## Table of mean nearest-neighbour distance, formation energy and net spin moment per atom for crystals of space group R-3m

The following table covers 15 crystals of space group R-3m and gives their mean nearest-neighbour distance, formation energy and net spin moment per atom as calculated with PBEsol in VASP. Unlike the other columns, the mean atomic mass follows from the formula rather than from the calculations.

```
crystal     mean atomic mass (u)  mean nearest-neighbour distance (Å)  formation energy (eV/atom)  net moment per atom (μB)
CuCrO2                      36.9                                 1.87                     −1.4544                     0.750
MgMn4O8                     28.6                                 1.92                     −1.8842                     0.769
Mn4CuO8                     31.6                                 1.93                     −1.5405                     0.849
Fe7O8                       34.6                                 2.06                     −1.0291                     0.286
ZrCoN2                      44.5                                 2.12                     −0.8552                     0.238
Co3PtSiS2                   66.3                                 2.26                     −0.1462                     0.359
Fe3PtSiS2                   65.0                                 2.30                     −0.1313                     0.820
Mn2GaCo4Ge                  61.0                                 2.43                     −0.2761                     1.128
Al2FeCo4W                   66.2                                 2.45                     −0.2647                     0.933
MnFeCo3Ni3                  58.0                                 2.46                     −0.0063                     1.400
Co3Ir                       92.3                                 2.47                      0.0992                     1.278
Co5Cu3                      60.7                                 2.47                      0.1460                     1.002
Ni3Au                       93.3                                 2.47                      0.1790                     0.433
Fe3Pd                       68.5                                 2.50                      0.1315                     2.077
CoAu                       128.0                                 2.67                      0.3262                     0.878
```

CoAu has the largest mean nearest-neighbour distance in the table, at 2.67 Å, and CuCrO2 the smallest, at 1.87 Å. In general, where the mean nearest-neighbour distance is larger, the formation energy is higher too. Mn2GaCo4Ge and Co3PtSiS2 go the other way. Mn2GaCo4Ge has the larger mean nearest-neighbour distance, 2.43 Å against 2.26 Å, and still its formation energy is lower, −0.2761 eV/atom against −0.1462 eV/atom.